### Mean nearest-neighbour distances of crystals that contain cobalt

The table lists the mean nearest-neighbour distances of 8 crystals that contain cobalt, which we calculate with vdW-DF-cx in SIESTA 5.4.2. The mean atomic mass follows from the formula alone and is not a result of the calculations.

```
crystal  structure  mean nearest-neighbour distance (Å)  mean atomic mass (u)
CoO2     CdI2 type                                 1.87                  30.3
CrCoO3         R3c                                 1.91                  31.8
CdCoF4        Cmmm                                 2.07                  41.2
CoPtSi2     Pmc2_1                                 2.31                  77.5
CoCl2    CdI2 type                                 2.39                  43.3
CoCl2         R-3m                                 2.41                  43.3
Fe6CoMo      P-6m2                                 2.41                  61.2
CoRe6Mo      P-6m2                                 2.69                 159.0
```

The data show a broad trend in which the mean atomic mass is higher where the mean nearest-neighbour distance is larger. CoCl2 (R-3m) departs from this trend: its mean nearest-neighbour distance is larger than that of CoPtSi2 (2.41 Å against 2.31 Å), yet its mean atomic mass is lower (43.3 u against 77.5 u). With 2.69 Å, CoRe6Mo tops the table in mean nearest-neighbour distance, and CoO2 comes last with 1.87 Å.